## Crystals of space group C2/c: mean nearest-neighbour distance and band gap

Listed: 14 crystals of space group C2/c, with their mean nearest-neighbour distance and band gap from PBEsol calculations in VASP.

| crystal | mean nearest-neighbour distance (Å) | band gap (eV) |
|---|---|---|
| Al5Cu6 | 2.44 | 0.00 |
| MgGeO3 | 1.80 | 2.59 |
| Ta2O5 | 1.90 | 3.09 |
| Zn3Al2N4 | 1.87 | 1.27 |
| K2Bi4S7 | 2.65 | 1.15 |
| FeP4 | 2.19 | 0.80 |
| Pb2TeSe5 | 2.71 | 0.18 |
| Al2AuBi2 | 2.69 | 0.00 |
| TiTa2W | 2.79 | 0.00 |
| Ca2InPd2 | 2.81 | 0.00 |
| Pb2TeS5 | 2.51 | 0.43 |
| NaNiSe2 | 2.48 | 0.00 |
| Pb2TeO5 | 2.06 | 2.05 |
| Sc3Ga2InN6 | 2.17 | 1.55 |

Crystals with a larger band gap mostly have a smaller mean nearest-neighbour distance. K2Bi4S7 and Al5Cu6 go against this. K2Bi4S7 has the larger band gap (1.15 eV against 0.00 eV), yet its mean nearest-neighbour distance is larger: 2.65 Å against 2.44 Å. The mean nearest-neighbour distance rises step by step along Pb2TeO5 2.06 Å, Pb2TeS5 2.51 Å, Pb2TeSe5 2.71 Å, where one element is replaced by the next in its group. Ca2InPd2 has the largest mean nearest-neighbour distance in the table, 2.81 Å, and MgGeO3 the smallest, 1.80 Å.